For 16 crystals of space group Cmmm, the table gives longitudinal speed of sound, formation energy and maximum zone-centre phonon frequency without LO shift as calculated with PBE in CP2K 2026.2.

| crystal | longitudinal speed of sound (km/s) | formation energy (eV/atom) | max. phonon at Γ, no LO shift (cm⁻¹) |
|---|---|---|---|
| TiGeO4 | 8.440 | -2.25 | 772 |
| BaCa2Ti3O9 | 7.790 | -3.09 | 799 |
| ZrGeO4 | 7.753 | -2.36 | 752 |
| HfNbO4 | 6.770 | -2.98 | 755 |
| HfGeO4 | 6.736 | -2.49 | 773 |
| Ti2AlGa | 6.402 | -0.45 | 333 |
| YTaO4 | 6.247 | -3.18 | 791 |
| HfSnO4 | 6.193 | -2.51 | 724 |
| LuTaO4 | 5.787 | -3.19 | 789 |
| WMo | 5.639 | 0.01 | 243 |
| TiMo | 5.593 | -0.09 | 225 |
| TaCo2Mo | 5.326 | 0.00 | 253 |
| HfTiCo4Ge4 | 5.309 | -0.26 | 348 |
| TaMo | 4.919 | -0.11 | 212 |
| TaW | 4.415 | -0.06 | 192 |
| Hf2AlGa | 4.316 | -0.43 | 294 |

As a rule, where the formation energy is higher, the maximum zone-centre phonon frequency without LO shift is lower. Against this tendency, TiGeO4 has a higher formation energy than HfSnO4 (-2.25 eV/atom against -2.51 eV/atom) and yet a higher maximum zone-centre phonon frequency without LO shift (772 cm⁻¹ against 724 cm⁻¹). TaCo2Mo and TaMo also run against the tendency, since the formation energy is higher for TaCo2Mo (0.00 eV/atom against -0.11 eV/atom) but the maximum zone-centre phonon frequency without LO shift of TaCo2Mo (253 cm⁻¹) is higher than that of TaMo (212 cm⁻¹). The maximum zone-centre phonon frequency without LO shift is highest for BaCa2Ti3O9 and lowest for TaW, at 799 cm⁻¹ and 192 cm⁻¹.